### Computed distance to the site's neighbours and maximum atomic spin moment of point defects in crystals that contain chlorine

This table lists distance to the site's neighbours and maximum atomic spin moment for 12 point defects in crystals that contain chlorine. All values were calculated with PBE in GPAW 26.7.0.

```
crystal     crystal structure                                              defect  mean distance to neighbours (Å)  max. spin moment of an atom (μB)
K4Br3Cl                 Pm-3m                          Se-doped, cell of 32 atoms                             3.35                              0.35
NaBiCl2F2                P4mm                          Se-doped, cell of 24 atoms                             3.15                              0.32
Na4BrCl3                 Immm  8.33% Se, −0.75% biaxial strain in the (100) plane                             2.95                              0.34
Rb2CaSnCl6                 R3                          Sr-doped, cell of 30 atoms                             2.93                              0.26
TiCl3                       –                                       25% Pb, sheet                             2.88                              0.68
BaClF                  P4/nmm                                               25% O                             2.69                              0.47
CsTlICl                  P4mm                                            12.5% Se                             2.68                              0.20
Cs2InAgCl6              Fm-3m                                            8.33% Se                             2.64                              0.33
MgZnCl4                     –                                       25% Cu, sheet                             2.49                              0.52
CrCl3                       –                   Mg-doped, sheet, cell of 32 atoms                             2.49                              2.71
PbClF                P6_3/mmc                                             12.5% O                             2.44                              0.48
AlCl3                       –                   Si-doped, sheet, cell of 32 atoms                             2.40                              0.30
```

The maximum atomic spin moment ranges from 0.20 μB for CsTlICl with 12.5% Se to 2.71 μB for Mg-doped CrCl3. In this table, distance to the site's neighbours and maximum atomic spin moment show no clear relation.